Here the Young's modulus, minimum optical phonon frequency, elastic constant C33 and Debye temperature of 7 crystals that contain tin are shown. Each value was calculated in the chgnet package, with CHGNet 0.3.0 as the method.

```
crystal	structure	Young's modulus (GPa)	min. optical phonon at Γ (cm⁻¹)	C33 (GPa)	elastic Debye temperature (K)
Sr2MnSnO6	P4/mmm	162	-229.79	223.97	470.5
SnO2	rutile	147	97.01	296.04	414.7
Sr2NbSnO6	P4/mmm	155	-95.03	269.46	440.4
Ba2SnO4	I4/mmm	104	80.61	147.78	324.0
Ti2MnSnO6	R3	108	91.28	138.42	410.4
WSn3Pb3O12	R3	104	38.87	135.66	299.9
Li2SnO2	P-3m1	95	122.33	141.62	407.2
```

In general, the Young's modulus tends to be lower where the minimum optical phonon frequency is higher. This is a tendency, not a strict rule. The trend does not hold everywhere. Compared with WSn3Pb3O12, SnO2 has a higher minimum optical phonon frequency (97.01 cm⁻¹ against 38.87 cm⁻¹), but its Young's modulus is higher (147 GPa against 104 GPa). The highest minimum optical phonon frequency in the table is found for Li2SnO2 (122.33 cm⁻¹), and the lowest minimum optical phonon frequency for Sr2MnSnO6 (-229.79 cm⁻¹). By convention, imaginary phonon frequencies are listed here as negative numbers. If one of them appears, it is concluded that the structure is not stable in the form given.